# Table of density and mean nearest-neighbour distance for crystals that contain tin

For 12 crystals that contain tin, we calculated the density and mean nearest-neighbour distance with rev-vdW-DF2, using CP2K 2026.2. The results are collected in the table. You do not need a calculation for the mean atomic mass: it is determined by the formula alone.

\begin{tabular}{lrrrr}
\hline
crystal & structure & mean atomic mass (u) & density (g/cm³) & mean nearest-neighbour distance (Å) \\
\hline
Ge2Sn2TeSe4S3 & P3m1 & 76.9 & 5.24 & 2.66 \\
Nb2MoSnSe8 & Pmm2 & 86.0 & 6.12 & 2.61 \\
Sn4P3 & R-3m & 81.1 & 5.41 & 2.76 \\
Cd2SnO4 & Imma & 58.2 & 6.58 & 2.15 \\
ZnSnN2 & P2\_1/c & 53.0 & 5.97 & 2.05 \\
WSn3Se8 & P-3m1 & 97.6 & 6.34 & 2.72 \\
Si2Sn & P3m1 & 58.3 & 3.81 & 2.49 \\
Ge3Sn3N8 & P-6 & 49.0 & 5.54 & 1.92 \\
GeSn2N4 & R3m & 52.3 & 6.78 & 2.05 \\
GeSn2Se3S3 & P3m1 & 71.5 & 4.96 & 2.64 \\
YSn3 & Cu3Au type & 111.3 & 6.86 & 3.37 \\
MgSnTeSe & P4/mmm & 87.4 & 5.18 & 3.01 \\
\hline
\end{tabular}

The mean nearest-neighbour distance ranges from 1.92 Å for Ge3Sn3N8 to 3.37 Å for YSn3. As a tendency, a crystal with a higher mean atomic mass also has a larger mean nearest-neighbour distance. Not every pair fits. Take Nb2MoSnSe8 (mean atomic mass 86.0 u, mean nearest-neighbour distance 2.61 Å) and Ge2Sn2TeSe4S3 (mean atomic mass 76.9 u, mean nearest-neighbour distance 2.66 Å): Nb2MoSnSe8 has the higher mean atomic mass, yet its mean nearest-neighbour distance is smaller. These calculations cannot decide whether each crystal can be made in practice, and a few of them exist only on paper.